This table holds calculated values of the maximum zone-centre phonon frequency without LO shift, minimum optical phonon frequency, Young's modulus and Poisson's ratio for 9 crystals of three elements, obtained with PBEsol in the unnamed plane-wave code.

```
crystal    structure  max. phonon at Γ, no LO shift (cm⁻¹)  min. optical phonon at Γ (cm⁻¹)  Young's modulus (GPa)  Poisson's ratio
Ta2NbN3         Amm2                                 591.2                              150                 603.23            0.217
ThV2H2        P6/mmm                                1037.8                              142                  93.28            0.376
ZrTaGe2         R-3m                                 254.3                              129                 158.44            0.312
ScInN2          C2/m                                 583.2                              124                 288.44            0.253
Ta2ZnMo      Heusler                                 207.1                              118                 131.30            0.394
Ti3Ta3Si4       Amm2                                 482.9                               89                 300.37            0.236
La2AlSi         Amm2                                 341.8                               89                  59.24            0.327
Nb5MoN6        P-6m2                                 661.6                               85                 490.15            0.264
ZnGeSb2        I-42d                                 222.1                               48                  70.48            0.275
```

On the whole, the Young's modulus falls as the Poisson's ratio rises, with some exceptions. The tendency does not hold for Ta2ZnMo and La2AlSi. With 0.394 against 0.327, Ta2ZnMo has the higher Poisson's ratio, yet its Young's modulus is higher: 131.30 GPa against 59.24 GPa. Of the crystals in the table, 3 contain nitrogen. Their mean Poisson's ratio is 0.245, that of the others 0.320.